In this exercise we examine 7 crystals of space group C2/m. The table reports their Poisson's ratio, maximum zone-centre phonon frequency without LO shift and Young's modulus, each calculated with PBE as implemented in Quantum ESPRESSO.

```
crystal	Poisson's ratio	max. phonon at Γ, no LO shift (cm⁻¹)	Young's modulus (GPa)
MgSiO3	0.3318	968.45	159.72
AlInCu2O4	0.3308	670.99	143.32
Na2ZnGeO4	0.2629	567.19	156.26
YScIn2N4	0.2764	561.75	220.58
Y2ScInN4	0.2497	555.27	248.22
Ta2S5	0.2950	490.37	34.60
RbKLa2Te4	0.2601	138.62	34.94
```

The highest maximum zone-centre phonon frequency without LO shift in the table belongs to MgSiO3 (968.45 cm⁻¹), the lowest to RbKLa2Te4 (138.62 cm⁻¹). A higher Poisson's ratio is generally accompanied by a higher maximum zone-centre phonon frequency without LO shift in this table. Consider, as a counterexample, Ta2S5 and Na2ZnGeO4. The Poisson's ratio is 0.2950 for Ta2S5 and 0.2629 for Na2ZnGeO4, whereas the maximum zone-centre phonon frequency without LO shift is 490.37 cm⁻¹ and 567.19 cm⁻¹, so the maximum zone-centre phonon frequency without LO shift of Ta2S5 is lower despite its higher Poisson's ratio. Averaged over the 3 crystals that contain oxygen, the maximum zone-centre phonon frequency without LO shift is 735.54 cm⁻¹. For the remaining crystals the mean is 436.50 cm⁻¹.